### Overview of films with (110) faces with calculated density of states near the Fermi level and work function

This table gives calculated values, not measured ones: the density of states near the Fermi level and work function of 11 films with (110) faces, obtained with PBE in GPAW 26.7.0.

| crystal | crystal structure | film | DOS within 0.2 eV of the Fermi level (states/eV per atom) | work function (eV) |
|---|---|---|---|---|
| HfTaC2(110) | P4/mmm | 9.1 Å | 0.22 | 3.42 |
| TiN(110) | rock salt | 9.0 Å | 0.40 | 3.07 |
| MgHg2(110) | I4/mmm | 8.3 Å | 0.43 | 4.02 |
| MoSi2(110) | I4/mmm | 6.8 Å | 0.55 | 4.16 |
| MgPb(110) | P4/mmm | 7.8 Å | 0.58 | 3.87 |
| Ta2W3(110) | – | 11 Å, Ta at the surface | 0.59 | 4.84 |
| LuAu(110) | CsCl type | 10.0 Å | 0.71 | 3.57 |
| Ti2SiB(110) | – | 7 Å, B at the surface | 0.78 | 4.18 |
| Ti2SiGe(110) | – | 7 Å, Ge at the surface | 0.86 | 4.54 |
| ScRu(110) | – | 9 Å, Sc at the surface | 0.93 | 3.98 |
| Zr3SO2(110) | – | 8 Å, O at the surface | 0.95 | 2.74 |

Across these crystals, knowing the density of states near the Fermi level tells little about the work function. The density of states near the Fermi level hardly separates MgPb(110) (0.58 states/eV per atom) from Ta2W3(110) (0.59 states/eV per atom), while the work function does: 3.87 eV against 4.84 eV.